Results for crystals of space group F-43m that contain iridium: bulk modulus and density of states near the Fermi level

Below are 10 crystals of space group F-43m that contain iridium. Their bulk modulus and density of states near the Fermi level come from PBEsol calculations run in the unnamed code. Calculations of this kind do not show whether all of these crystals can be made. Some of them exist only on paper.

| crystal | bulk modulus (GPa) | DOS within 0.2 eV of the Fermi level (states/eV per atom) |
|---|---|---|
| MnCoIrGe | 235.2 | 0.26 |
| TiTaIrMo | 253.6 | 0.30 |
| TiVIrMo | 252.7 | 0.39 |
| Fe2IrSn | 200.9 | 0.56 |
| TiIrWMo | 277.5 | 0.74 |
| TiCu4Ir | 205.9 | 0.79 |
| TiAlCuIr | 195.0 | 0.83 |
| ZrTiIrMo | 206.1 | 0.83 |
| TaIrWMo | 294.5 | 1.01 |
| TiAlIrW | 225.8 | 1.03 |

Knowing the bulk modulus of a crystal in this set says little about its density of states near the Fermi level. The mean density of states near the Fermi level is 0.93 states/eV per atom for the 3 crystals that contain tungsten and 0.57 states/eV per atom for those that do not. The density of states near the Fermi level ranges from 0.26 states/eV per atom for MnCoIrGe up to 1.03 states/eV per atom for TiAlIrW.